We calculated the effective electron mass and minimum direct gap for 6 crystals that contain lanthanum with r2SCAN in VASP 6.6.1. The results are given in the table. The calculations started from structures that had been relaxed with PBE. Unlike the other columns, the mean atomic mass was not calculated but taken from the chemical formula.

```
crystal    structure  mean atomic mass (u)  electron mass (mₑ)  minimum direct gap (eV)
LaScAl2O6        R32                 33.38               2.187                      4.3
La2HfPbO6        R-3                 75.95               1.931                      3.1
LaYAl2O6         R32                 37.78               1.270                      5.1
LaTa2AlO8         C2                 54.65               0.970                      4.0
La2YScO6          Pm                 50.77               0.688                      4.0
LaLu2SbO6        R32                 70.66               0.582                      1.2
```

On the whole, the mean atomic mass was lower where the minimum direct gap was larger. For La2HfPbO6 compared with LaLu2SbO6, the tendency was reversed. The minimum direct gap was 3.1 eV against 1.2 eV, while the mean atomic mass was 75.95 u against 70.66 u, so La2HfPbO6 had the larger minimum direct gap and still the higher mean atomic mass. The largest minimum direct gap in the table belonged to LaYAl2O6, at 5.1 eV, while LaLu2SbO6 had the smallest minimum direct gap, at 1.2 eV. Averaged over the 3 crystals that contain aluminium, the minimum direct gap was 4.5 eV. The remaining crystals averaged 2.8 eV.